Properties of point defects in crystals that contain nitrogen: maximum gap near the Fermi level, distance to the site's neighbours and change in volume per atom

For each of 10 point defects in crystals that contain nitrogen, the table records the maximum gap near the Fermi level, distance to the site's neighbours and change in volume per atom as calculated with PBE in GPAW 26.7.0.

| crystal | crystal structure | defect | max. gap near the Fermi level (eV) | mean distance to neighbours (Å) | change in volume (%) |
|---|---|---|---|---|---|
| InAlN2 | Cm | 25% O | 0.3 | 2.1134 | 2.253 |
| ScAlN2 | R-3m | Si-doped, cell of 28 atoms | 0.8 | 2.0053 | −1.251 |
| Ge3N4 | I-43d | S-doped, cell of 28 atoms | 0.9 | 2.2702 | 5.484 |
| Mg4TiN4 | P-43m | 25% C | 1.1 | 2.2365 | 4.139 |
| ScAl2InN4 | R3m | S-doped, cell of 32 atoms | 1.4 | 2.3965 | 4.144 |
| Si3Ge3N8 | Cc | V-doped, cell of 28 atoms | 1.5 | 1.8615 | 0.561 |
| HfSi2N4 | Cc | O-doped, cell of 28 atoms | 1.6 | 1.8131 | 0.565 |
| TaNO | P2_1/c | S-doped, cell of 24 atoms | 1.7 | 2.3630 | 4.984 |
| SiGeN2O | Cm | Cl-doped, cell of 30 atoms | 2.6 | 2.3369 | 3.055 |
| Si3N4 | I-43d | 16.7% Al | 3.8 | 1.8531 | 3.176 |

Crystals with a larger distance to the site's neighbours tend to have a larger change in volume per atom as well, although the relation is not strict. The tendency does not hold for InAlN2 with 25% O and Si3N4 with 16.7% Al. With a distance to the site's neighbours of 2.1134 Å, InAlN2 with 25% O exceeds Si3N4 with 16.7% Al (1.8531 Å), while its change in volume per atom of 2.253 % is smaller than the 3.176 % of Si3N4 with 16.7% Al. In this table the largest change in volume per atom belongs to S-doped Ge3N4 (5.484 %) and the smallest to Si-doped ScAlN2 (−1.251 %).